# Crystals of space group R-3m that contain cobalt, with calculated volume per atom and net spin moment per atom

Calculated data: volume per atom and net spin moment per atom of 12 crystals of space group R-3m that contain cobalt. Method: PBEsol. Program: VASP 6.6.1.

```
crystal,volume per atom (Å³),net moment per atom (μB)
CoO,8.72,0.000
VCo2Ni,10.54,0.156
Co2NiCu,10.60,0.936
Fe2Co4AgSi,11.30,1.188
Co2Ni2Pd,11.40,1.007
Co3Rh,11.42,1.402
TaCo2Ni,11.64,0.044
AlInFe2Co4,11.94,1.251
Co3PtSiS2,13.05,0.359
In2Fe4Co,13.36,1.437
CoCu4Ru,13.98,0.491
Co3Pb2S2,16.11,0.134
```

Sorting by volume per atom does not put the net spin moment per atom in any clear order. The volume per atom is almost equal for VCo2Ni (10.54 Å³) and Co2NiCu (10.60 Å³). The net spin moment per atom is not: 0.156 μB against 0.936 μB.